## Change in volume per atom and substitution energy of point defects in crystals that contain nitrogen

Here we look at 8 point defects in crystals that contain nitrogen. Their change in volume per atom and substitution energy were calculated with PET-OMat-S in UPET and are given in the table.

| crystal | crystal structure | defect | change in volume (%) | substitution energy (eV) |
|---|---|---|---|---|
| AlN | rock salt | As-doped, cell of 54 atoms | 4.308 | 8.1 |
| GaN | zinc blende | Sn-doped, cell of 54 atoms | 4.452 | 7.8 |
| ZrTi2CrN4 | Cm | Ru-doped, cell of 32 atoms | -0.111 | 4.4 |
| ScAl2GaN4 | P3m1 | Mg-doped, cell of 32 atoms | 1.484 | 2.4 |
| ZnGeN2 | P3m1 | Sb-doped, cell of 36 atoms | 2.642 | 2.1 |
| Zn3Si2GeN6 | P31m | Ga-doped, cell of 36 atoms | 0.855 | 1.3 |
| Co3CuN | Pm-3m | B-doped, cell of 40 atoms | 0.342 | 0.8 |
| WMoN2 | P6_3/mmc | Ti-doped, cell of 32 atoms | -0.350 | -3.1 |

The substitution energy and the change in volume per atom mostly rise together here. Not every pair fits. Ru-doped ZrTi2CrN4 has a substitution energy of 4.4 eV and Sb-doped ZnGeN2 one of 2.1 eV, so the substitution energy of Ru-doped ZrTi2CrN4 is higher, but the change in volume per atom of Ru-doped ZrTi2CrN4 is smaller: -0.111 %, compared with 2.642 % for Sb-doped ZnGeN2. All defects are neutral, and their energies refer to atoms exchanged with the pure elements.